### Density and lattice parameter a for crystals of space group Pmc2_1 that contain selenium

UPET calculations with PET-MAD-S 1.6 gave the density and lattice parameter a of the 8 crystals of space group Pmc2_1 that contain selenium tabulated below. Mean atomic mass is derived from composition and is not a calculated result.

| crystal | density (g/cm³) | a (Å) | mean atomic mass (u) |
|---|---|---|---|
| Mg2SeS | 2.71 | 4.1272 | 39.9 |
| MgZnSe2 | 4.19 | 4.0994 | 61.9 |
| Zn2SeS | 4.75 | 3.9052 | 60.4 |
| Cd2SeS | 5.16 | 4.2564 | 84.0 |
| ZnCdSe2 | 5.44 | 4.1429 | 83.9 |
| Bi2SeSI2 | 6.40 | 4.2267 | 130.5 |
| Hg2SeS | 7.61 | 4.2850 | 128.1 |
| Hg2TeSe | 7.74 | 4.5111 | 151.9 |

Mean atomic mass and lattice parameter a tend to rise together: a higher mean atomic mass mostly means a larger lattice parameter a. MgZnSe2 and Mg2SeS run against the tendency. MgZnSe2 has the higher mean atomic mass, 61.9 u against 39.9 u, yet the smaller lattice parameter a, 4.0994 Å against 4.1272 Å. Averaged over the 3 crystals that contain zinc, the lattice parameter a is 4.0492 Å. Over the others it is 4.2813 Å. The lattice parameter a ranges from 3.9052 Å for Zn2SeS to 4.5111 Å for Hg2TeSe. The lattice parameter a grows steadily as one element is replaced by the next heavier member of its group (Zn2SeS 3.9052 Å, Cd2SeS 4.2564 Å, Hg2SeS 4.2850 Å).